So far, 8 crystals of space group P2_1/c have been calculated with GLLB-SC in GPAW 26.7.0, and their minimum direct gaps are listed in the table. The crystal structures used here had been relaxed beforehand with r2SCAN+D3(BJ). The mean atomic mass is not a calculated result but follows from the formula.

```
crystal  mean atomic mass (u)  minimum direct gap (eV)
H4C5                        7                      4.6
SnBr4                      88                      4.5
InTeI                     123                      2.0
AuTeI                     150                      1.5
Te3Cl2                     91                      2.2
H3C4S                      10                      3.9
SbTeI                     125                      1.7
Se3Cl2                     62                      2.7
```

- Ranked by minimum direct gap, H4C5 stands at the top with 4.6 eV and AuTeI at the bottom with 1.5 eV.
- In general, the minimum direct gap is smaller where the mean atomic mass is higher, with some exceptions.
- The trend does not hold for SnBr4 and H3C4S. Although SnBr4 has the higher mean atomic mass (88 u against 10 u), its minimum direct gap is larger: 4.5 eV against 3.9 eV.
- Of the crystals listed, 4 contain tellurium. Their mean minimum direct gap is 1.9 eV, while the remaining ones average 3.9 eV.